For 17 crystals that contain tantalum we compute the formation energy, maximum zone-centre phonon frequency without LO shift, volume per atom and minimum optical phonon frequency with PET-OMat-S in UPET. The table gives the values.

| crystal | formation energy (eV/atom) | max. phonon at Γ, no LO shift (cm⁻¹) | volume per atom (Å³) | min. optical phonon at Γ (cm⁻¹) |
|---|---|---|---|---|
| TaWB4 (P-6m2) | -0.46 | 896 | 9.526 | 87.68 |
| Ta3Al4C6 (R-3m) | -0.32 | 800 | 11.361 | 68.16 |
| TaVCN (P3m1) | -0.73 | 704 | 10.120 | 194.88 |
| Ta2Nb2WC5 (Imm2) | -0.41 | 631 | 11.161 | 52.40 |
| Ta4WMo3N8 (C2/m) | -0.74 | 595 | 10.479 | 59.13 |
| Ta2W2MoN5 (C2) | -0.66 | 567 | 10.574 | 142.46 |
| ZrTaSi2 (Pmc2_1) | -0.68 | 421 | 16.409 | 88.50 |
| Ta4Co7Ag (C2/m) | -0.05 | 388 | 13.291 | -69.20 |
| TaP (WC type) | -0.92 | 364 | 15.937 | 337.20 |
| TaAl6Cu2Mo2 (Cm) | -0.15 | 361 | 14.980 | 83.75 |
| TiTa3Co8 (P3m1) | -0.25 | 360 | 12.523 | 45.42 |
| TiTaAl6 (C2/m) | -0.36 | 342 | 15.915 | 144.50 |
| TiTaAl2 (Pmmm) | -0.32 | 310 | 16.482 | 90.81 |
| TiTaNb2Ru8 (R3m) | -0.05 | 298 | 15.582 | -75.81 |
| Ta3Cr3Ga2 (Pmm2) | 0.03 | 263 | 15.038 | 88.62 |
| TiTaW (P3m1) | 0.29 | 204 | 17.412 | 48.95 |
| TaCu (P4/nmm) | 0.13 | 198 | 15.344 | 104.10 |

TiTaW has the largest volume per atom in the table (17.412 Å³), and TaWB4 has the smallest volume per atom (9.526 Å³). The table shows a tendency for the maximum zone-centre phonon frequency without LO shift to decrease as the volume per atom increases.

ZrTaSi2 departs from this tendency. Its volume per atom is larger than that of Ta3Cr3Ga2 (16.409 Å³ against 15.038 Å³), but its maximum zone-centre phonon frequency without LO shift is higher (421 cm⁻¹ against 263 cm⁻¹). The 3 crystals that contain nitrogen have a mean volume per atom of 10.391 Å³, and the others have one of 14.354 Å³.

In this table, a negative frequency stands for an imaginary one. An imaginary frequency shows that the structure is not stable in this form. Whether each crystal can be made lies outside what these calculations show, and some exist only on paper.